# Films with (0001) faces: surface energy, ionisation energy and mean nearest-neighbour distance

For 10 films with (0001) faces, the surface energy, ionisation energy and mean nearest-neighbour distance were calculated with PBEsol using Quantum ESPRESSO 7.5, and the results are given below.

| crystal | crystal structure | film | surface energy (J/m²) | ionisation energy (eV) | mean nearest-neighbour distance (Å) |
|---|---|---|---|---|---|
| SiO2(0001) | P3_221 | 5.5 Å | 2.4 | 8.3 | 1.58 |
| Sn3N4(0001) | P6_3/m | 5.2 Å | 1.7 | 5.7 | 2.01 |
| Y2O3(0001) | R-3c | 7.5 Å | 1.5 | 4.2 | 2.15 |
| Al2O3(0001) | P3_121 | 5.5 Å | 1.5 | 6.9 | 1.70 |
| SrCd2As2(0001) | P-3m1 | 7.3 Å | 0.5 | 4.2 | 2.74 |
| Cu3AuO2(0001) | R-3m | 11.6 Å | 0.5 | 5.1 | 1.88 |
| ZnSnO3(0001) | R-3 | 4.7 Å | 0.4 | 6.8 | 1.93 |
| Ba3GaN3(0001) | P6_3/m | 8.5 Å | 0.4 | 3.0 | 2.23 |
| Na3Bi(0001) | P6_3/mmc | 14.4 Å | 0.3 | 2.8 | 3.15 |
| LaCl3(0001) | P6_3/m | 4.3 Å | 0.2 | 8.3 | 2.77 |

The highest surface energy in the table belongs to SiO2(0001), at 2.4 J/m², and the lowest to LaCl3(0001), at 0.2 J/m². Crystals with a higher surface energy mostly have a smaller mean nearest-neighbour distance. Sn3N4(0001) departs from this pattern relative to Cu3AuO2(0001). Its surface energy is higher, 1.7 J/m² against 0.5 J/m², while its mean nearest-neighbour distance is larger, 2.01 Å against 1.88 Å.